For 19 crystals that contain boron I computed the mean nearest-neighbour distance, Debye temperature, bulk modulus and shear modulus with MACE-MPA-0 in MACE. The table gives the results.

| crystal | structure | mean nearest-neighbour distance (Å) | elastic Debye temperature (K) | bulk modulus (GPa) | shear modulus (GPa) |
|---|---|---|---|---|---|
| LiAgB2Se4 | I-4 | 2.23 | 263.02 | 64.3 | 21.8 |
| SrSc2B2O7 | R32 | 1.61 | 360.78 | 70.0 | 19.3 |
| GaFe2B2 | Cmmm | 2.00 | 586.08 | 180.4 | 101.7 |
| LaB2BrO4 | P-1 | 1.68 | 376.79 | 66.1 | 33.4 |
| CoPtB | Ima2 | 2.16 | 297.29 | 255.8 | 51.9 |
| Al2B2Sb3P | Fmm2 | 2.23 | 289.21 | 77.5 | 26.4 |
| AlBSbP | I2_12_12_1 | 2.21 | 337.61 | 79.3 | 30.1 |
| YBO3 | cubic perovskite | 1.90 | 817.42 | 235.3 | 146.8 |
| BPSO3 | P1 | 1.57 | 614.28 | 49.1 | 50.5 |
| CsRbNa4B2O6 | Pmm2 | 1.90 | 325.35 | 43.3 | 19.8 |
| ScAlGaBN4 | Aem2 | 1.75 | 682.48 | 184.4 | 84.0 |
| CrB2 | P6_3/mmc | 1.86 | 1067.54 | 322.4 | 215.1 |
| Al2InBAs4 | Cm | 2.33 | 298.56 | 66.5 | 28.2 |
| Co2W2BAs | Pmn2_1 | 2.24 | 422.84 | 306.6 | 111.5 |
| Mg2TiB6 | C2/m | 1.95 | 1066.96 | 198.2 | 150.5 |
| B3PN2 | Cmc2_1 | 1.69 | 968.99 | 198.8 | 107.5 |
| Sc3TlB | Pm-3m | 2.53 | 329.00 | 61.1 | 42.5 |
| Fe6Ge2B | P-62m | 2.27 | 431.34 | 156.6 | 68.0 |
| Al5BO | C2 | 1.95 | 453.37 | 61.8 | 27.4 |

Of all entries, CrB2 shows the highest Debye temperature, at 1067.54 K, while the lowest Debye temperature belongs to LiAgB2Se4, at 263.02 K. Broadly, the shear modulus rises with the Debye temperature across the table, though not in every case. One exception is Al5BO: its Debye temperature is higher than that of CoPtB (453.37 K against 297.29 K), yet its shear modulus is lower (27.4 GPa against 51.9 GPa).